**A table of maximum zone-centre phonon frequency without LO shift, density and mean nearest-neighbour distance for crystals that contain gadolinium**

For 16 crystals that contain gadolinium, the maximum zone-centre phonon frequency without LO shift, density and mean nearest-neighbour distance were calculated with PET-OMat-S using UPET, and the results are collected in the following table.

| crystal | max. phonon at Γ, no LO shift (cm⁻¹) | density (g/cm³) | mean nearest-neighbour distance (Å) |
|---|---|---|---|
| GdMgHgPt (F-43m) | 180 | 11.16 | 3.033 |
| GdYN2 (P4/mmm) | 398 | 7.53 | 2.471 |
| GdB3C3 (R3m) | 1074 | 5.37 | 1.663 |
| Gd3SbC (Pm-3m) | 339 | 8.36 | 2.672 |
| GdAgHgPt (F-43m) | 119 | 12.83 | 3.028 |
| GdO (zinc blende) | 277 | 7.39 | 2.329 |
| GdYGe2 (Amm2) | 192 | 6.92 | 2.850 |
| KGdCr2O6 (P4/mmm) | 603 | 5.77 | 2.064 |
| GdMg2Pt9 (R-3m) | 247 | 15.10 | 2.756 |
| GdYP2 (R-3m) | 292 | 5.51 | 2.850 |
| GdY (R-3m) | 96 | 6.27 | 3.582 |
| GdAg (CsCl type) | 98 | 8.79 | 3.192 |
| KGdO2 (R-3m) | 445 | 5.56 | 2.478 |
| GdScSb4 (Amm2) | 161 | 7.27 | 3.116 |
| GdHgPb (P6_3/mmc) | 112 | 11.39 | 3.152 |
| GdCu (CsCl type) | 119 | 8.51 | 3.036 |

The mean nearest-neighbour distance spans from 1.663 Å for GdB3C3 up to 3.582 Å for GdY. In most cases, a crystal with a larger mean nearest-neighbour distance has a lower maximum zone-centre phonon frequency without LO shift. Compared with GdO, Gd3SbC has the larger mean nearest-neighbour distance (2.672 Å against 2.329 Å). Even so, its maximum zone-centre phonon frequency without LO shift is higher: 339 cm⁻¹ against 277 cm⁻¹.